## Table of density of states near the Fermi level, degree of spin polarisation near the Fermi level, mean nearest-neighbour distance and net spin moment per atom for crystals that contain nickel

The following table holds calculated values. It gives the density of states near the Fermi level, degree of spin polarisation near the Fermi level, mean nearest-neighbour distance and net spin moment per atom for 7 crystals that contain nickel. The calculations used PBEsol in Quantum ESPRESSO 7.5.

```
crystal             DOS within 0.2 eV of the Fermi level (states/eV per atom)  degree of spin polarisation (%)  mean nearest-neighbour distance (Å)  net moment per atom (μB)
Mn3NiAs (P4/mmm)                                                        0.796                               49                               2.3595                      2.16
Fe4Co3Ni (P4/mmm)                                                       0.952                               69                               2.4222                      2.13
CoNiPt (Imm2)                                                           0.924                               61                               2.5302                      0.97
CoNi3 (Cu3Au type)                                                      1.492                               79                               2.4491                      0.92
Ni7Pd (P2/m)                                                            1.625                               80                               2.4444                      0.62
Ni3Cu2 (I4/mmm)                                                         1.261                               55                               2.4474                      0.21
Ni3Ru5 (Im-3m)                                                          1.305                               22                               2.5296                      0.09
```

Ni7Pd has the highest density of states near the Fermi level in the table, at 1.625 states/eV per atom. Mn3NiAs has the lowest, at 0.796 states/eV per atom. Crystals with a higher density of states near the Fermi level mostly have a smaller net spin moment per atom. Compare CoNi3 with Ni3Cu2. The density of states near the Fermi level is higher for CoNi3 (1.492 states/eV per atom against 1.261 states/eV per atom). The net spin moment per atom is larger for CoNi3 (0.92 μB against 0.21 μB). This runs against the tendency.